# Results for crystals of space group I-4m2: band gaps

For this part of the work we calculated the band gaps of 9 crystals of space group I-4m2, using PBE+D3(BJ) as implemented in Quantum ESPRESSO, and the results are collected in the table below. The structures used here were relaxed beforehand with PBEsol. The mean atomic mass depends only on the formula, so it is not an outcome of the calculations.

```
crystal   mean atomic mass (u)  band gap (eV)
MgZn2O3                     34           1.50
Mg2Zn3O5                    32           1.46
Al3SbAs2                    59           1.19
MgCd2Se3                    81           1.18
Cd2HgS3                     87           0.52
AlGa2Sb3                    89           0.41
Cd2HgTe3                   135           0.20
Mg2Sn3O5                    48           0.00
Cd2HgSe3                   110           0.00
```

The values Cd2HgS3 0.52 eV, Cd2HgSe3 0.00 eV, Cd2HgTe3 0.20 eV, where one element is replaced by the next one down its group, show no steady trend in the band gap. The table suggests that a larger band gap goes, more often than not, with a lower mean atomic mass. This tendency does not hold everywhere. Cd2HgS3 has a larger band gap than Mg2Sn3O5 (0.52 eV against 0.00 eV), yet its mean atomic mass of 87 u is higher than the 48 u of Mg2Sn3O5.

Calculations with PBE+D3(BJ) typically underestimate band gaps relative to measurement.